# Band gaps in a set of crystals of space group R3

We calculated the band gaps of 10 crystals of space group R3 with RPBE, using VASP 6.6.1. The results are summarized in the table. The crystal structures had been relaxed with PBE before these calculations. The mean atomic mass comes from the formula of each crystal rather than from the calculations.

```
crystal	mean atomic mass (u)	band gap (eV)
Ti3InO6	35	0.000
NaLiNb2O6	31	3.217
Mg2TiGeO6	27	3.192
GaIn3O6	51	1.286
Ca2ZrHfS6	54	1.669
TiIn3O6	49	0.000
AlGaIn2Se6	80	0.000
Zn4SiGeSn2O12	40	1.526
KLiNb2O6	33	2.694
Mg2TiSiO6	22	3.384
```

Of the crystals listed, 4 contain indium. Their mean band gap is 0.322 eV, compared with 2.614 eV for the others. As a rule, the band gap is smaller where the mean atomic mass is higher, though the trend is not strict. For Ca2ZrHfS6 and Ti3InO6, the relation is reversed. The mean atomic mass of Ca2ZrHfS6 is higher (54 u against 35 u), but its band gap is larger (1.669 eV against 0.000 eV).